The mean nearest-neighbour distance and lattice parameter c of crystals of space group R-3 from calculation

For each of 9 crystals of space group R-3, the table gives the mean nearest-neighbour distance and lattice parameter c as calculated with rVV10 in VASP.

| crystal | mean nearest-neighbour distance (Å) | c (Å) |
|---|---|---|
| MgAsSe3 | 2.4628 | 20.356 |
| MgPSe3 | 2.3487 | 20.157 |
| CrI3 | 2.7572 | 19.731 |
| ZnGeSe3 | 2.4686 | 18.952 |
| ZnSiSe3 | 2.4441 | 18.901 |
| CrBr3 | 2.5338 | 18.198 |
| FeBr3 | 2.4733 | 17.851 |
| VCl3 | 2.3926 | 17.107 |
| CrCl3 | 2.3655 | 17.038 |

In this table, the mean nearest-neighbour distance and the lattice parameter c show no clear relation. Crystals that contain selenium (4 of them) average 19.591 Å in lattice parameter c, while the others average 17.985 Å.